The table lists 7 films with (110) faces with their band gap, ionisation energy and electron affinity. All values were calculated with PBEsol in VASP 6.6.1. The crystal structures had been relaxed beforehand with r2SCAN.

<table>
<tr><th>crystal</th><th>crystal structure</th><th>film</th><th>band gap (eV)</th><th>ionisation energy (eV)</th><th>electron affinity (eV)</th></tr>
<tr><td>InSb(110)</td><td>zinc blende</td><td>7.0 Å</td><td>0.23</td><td>4.64</td><td>4.4</td></tr>
<tr><td>NbN(110)</td><td>I4_1md</td><td>17.5 Å</td><td>0.25</td><td>2.96</td><td>2.7</td></tr>
<tr><td>ZrCoBi(110)</td><td>half-Heusler</td><td>8.8 Å</td><td>0.26</td><td>4.09</td><td>3.8</td></tr>
<tr><td>SiGe(110)</td><td>zinc blende</td><td>9.9 Å, H-capped</td><td>0.97</td><td>4.44</td><td>3.5</td></tr>
<tr><td>Pb7SeS6(110)</td><td>C2/m</td><td>8.3 Å</td><td>1.13</td><td>4.74</td><td>3.6</td></tr>
<tr><td>AgGaS2(110)</td><td>I-42d</td><td>8.2 Å</td><td>1.74</td><td>6.00</td><td>4.3</td></tr>
<tr><td>MgO(110)</td><td>rock salt</td><td>6.0 Å</td><td>2.02</td><td>4.75</td><td>2.7</td></tr>
</table>

Among these crystals, the ionisation energy of AgGaS2(110) is highest, namely 6.00 eV. That of NbN(110) is lowest, namely 2.96 eV. The band gap and the ionisation energy tend to rise together. Where the band gap is larger, the ionisation energy is mostly higher too. ZrCoBi(110) is an exception. Its band gap is larger than that of InSb(110) (0.26 eV against 0.23 eV). Yet its ionisation energy, 4.09 eV, is lower than that of InSb(110), 4.64 eV.